This table holds the density, band gap and mean nearest-neighbour distance of 6 crystals that contain magnesium, calculated with rev-vdW-DF2 in CP2K. The mean atomic mass in the table is not a calculated result. It follows from the formula.

| crystal | density (g/cm³) | mean atomic mass (u) | band gap (eV) | mean nearest-neighbour distance (Å) |
|---|---|---|---|---|
| LuMg (CsCl type) | 6.539 | 99.6 | 0.000 | 3.20 |
| MgSnTeSe (P4/mmm) | 5.176 | 87.4 | 0.000 | 3.01 |
| CaMg2Sb2 (P-3m1) | 3.798 | 66.4 | 0.905 | 2.96 |
| MgSnSe2 (P-6m2) | 3.762 | 75.2 | 0.000 | 2.67 |
| Li2Mg2AsP (P-4m2) | 2.470 | 28.1 | 1.299 | 2.63 |
| MgSc4ZnSe8 (F-43m) | 4.349 | 64.4 | 0.487 | 2.58 |

As a rule in this table, a larger band gap goes together with a lower mean atomic mass. An exception is CaMg2Sb2: its band gap is larger than that of MgSc4ZnSe8 (0.905 eV against 0.487 eV), yet its mean atomic mass is higher (66.4 u against 64.4 u). Averaged over the 3 crystals that contain selenium, the band gap is 0.162 eV. For the rest it is 0.735 eV.